This table collects calculated change in volume per atom and density of states near the Fermi level for 11 point defects in crystals that contain tungsten. All values come from r2SCAN calculations carried out in the unnamed plane-wave code.

```
crystal	crystal structure	defect	change in volume (%)	DOS within 0.4 eV of the Fermi level (states/eV per atom)
HfWO4	Pc	N-doped, cell of 24 atoms	0.37	0.35
WB4	Immm	Ta-doped, +1.5% biaxial strain in the (001) plane, cell of 30 atoms	0.40	0.13
WSi4C5	R3m	V-doped, cell of 40 atoms	-0.51	0.20
W	bcc	Cr-doped, cell of 32 atoms	-0.76	0.42
W2MoN3	R32	12.5% Ta	0.52	0.51
WSiC2	P3m1	Al-doped, cell of 48 atoms	0.66	0.32
TaWO4	Cmmm	3.12% Br	2.67	0.41
Nb4WMo3	P4/mmm	Cr-doped, cell of 32 atoms	-0.67	0.71
Al10WMo	P312	Ga-doped, cell of 48 atoms	0.05	0.18
WMo2	CdI2 type	Ta-doped, cell of 27 atoms	0.39	0.50
W2B	I4/mcm	Zr-doped, cell of 24 atoms	1.65	0.48
```

The change in volume per atom is largest for TaWO4 with 3.12% Br and smallest for Cr-doped W, the two values being 2.67 % and −0.76 %. Within this set, knowing the density of states near the Fermi level of a crystal says little about its change in volume per atom.